# Density of states near the Fermi level and maximum shift of a host atom of carbon interstitials

For 11 carbon interstitials, the density of states near the Fermi level and maximum shift of a host atom listed here come from calculations with PBEsol, carried out in VASP 6.6.1.

```
crystal	crystal structure	defect	DOS within 0.4 eV of the Fermi level (states/eV per atom)	max. shift of a host atom (Å)
CaIn	I4/mmm	C interstitial, cell of 33 atoms	0.477	0.101
Os	hcp	C interstitial, cell of 37 atoms	0.554	0.108
Al2Cu	P-3m1	C interstitial, cell of 28 atoms	0.290	0.110
WSi2	Immm	C interstitial, −0.5% biaxial strain in the (100) plane, cell of 28 atoms	0.160	0.234
CoNiSi4	Pmmn	C interstitial, cell of 25 atoms	0.230	0.274
Nb6C5N	P-31m	C interstitial, cell of 37 atoms	0.389	0.347
YB6	Pm-3m	C interstitial, cell of 29 atoms	0.116	0.519
Hf5C4N	R-3m	C interstitial, cell of 31 atoms	0.205	0.611
NiPdP	P-62m	C interstitial, cell of 28 atoms	0.535	0.756
TaNbCN	R3m	C interstitial, cell of 29 atoms	0.317	1.131
TaC	P6_3mc	C interstitial, cell of 33 atoms	0.344	1.674
```

In this set of crystals, the density of states near the Fermi level does not appear to depend in any clear way on the maximum shift of a host atom. Among the 4 entries that contain carbon, the mean maximum shift of a host atom is 0.941 Å, while for the others it is 0.300 Å. Although the C interstitial in Os and the C interstitial in Al2Cu share almost the same maximum shift of a host atom, namely 0.108 Å and 0.110 Å, they differ markedly in density of states near the Fermi level, with 0.554 states/eV per atom and 0.290 states/eV per atom.